**Point defects in crystals that contain germanium compared by change in volume per atom and distance to the site's neighbours**

This table collects 9 point defects in crystals that contain germanium together with their change in volume per atom and distance to the site's neighbours. The values come from calculations with PBE, run in GPAW 26.7.0.

```
crystal    crystal structure                                                                 defect  change in volume (%)  mean distance to neighbours (Å)
Zr2Ge2PCl               P4mm                                             Sn-doped, cell of 24 atoms                 1.883                           2.8212
GeSe2                   Fdd2                                                               8.33% Sb                 0.467                           2.7024
CoGe                   P2_13                                             Al-doped, cell of 32 atoms                -0.332                           2.6594
Si7Ge                   Amm2                                             Bi-doped, cell of 32 atoms                 1.767                           2.6566
BaAlGe                 P-6m2  Ga-doped, +2.25% biaxial strain in the (0001) plane, cell of 24 atoms                -0.176                           2.6005
SiGe4                   R-3m                                             Ga-doped, cell of 30 atoms                 0.035                           2.4651
Si4GeC3                 Cmm2      Bi-doped, −3% biaxial strain in the (110) plane, cell of 32 atoms                 1.350                           2.3982
Ge11Sn                  P3m1                                              B-doped, cell of 48 atoms                -2.340                           2.2058
SiGe                    Pnma                                              N-doped, cell of 32 atoms                -3.900                           2.0746
```

Of all the crystals in the table, Sn-doped Zr2Ge2PCl has the largest change in volume per atom, 1.883 %, and N-doped SiGe has the smallest, -3.900 %. Crystals with a larger distance to the site's neighbours mostly have a larger change in volume per atom as well. Here is one case that does not fit: the distance to the site's neighbours is 2.6594 Å for Al-doped CoGe and 2.3982 Å for Bi-doped Si4GeC3, while the change in volume per atom is -0.332 % for Al-doped CoGe and 1.350 % for Bi-doped Si4GeC3, so Al-doped CoGe has the smaller change in volume per atom of the two.